## Formation energy and mean nearest-neighbour distance across crystals that contain copper

For 6 crystals that contain copper, the formation energy and mean nearest-neighbour distance below were calculated with r2SCAN in VASP 6.6.1.

| crystal | structure | formation energy (eV/atom) | mean nearest-neighbour distance (Å) |
|---|---|---|---|
| GaCu4Ag2Sn | Amm2 | 0.048 | 2.6020 |
| LaScCu2Te2O2 | P4mm | -1.944 | 2.4272 |
| AlCuS2 | R-3m | -0.853 | 2.2016 |
| Cu3Ag3Pt | Cmcm | -0.030 | 2.6337 |
| In5Cu2Sn | P4mm | 0.079 | 2.9077 |
| YAl2Cu3O6 | C2/m | -2.351 | 1.8945 |

The highest formation energy belongs to In5Cu2Sn, the lowest to YAl2Cu3O6. Crystals with a larger mean nearest-neighbour distance mostly have a higher formation energy. One exception: LaScCu2Te2O2 has a larger mean nearest-neighbour distance than AlCuS2 (2.4272 Å against 2.2016 Å), while its formation energy is lower (-1.944 eV/atom against -0.853 eV/atom).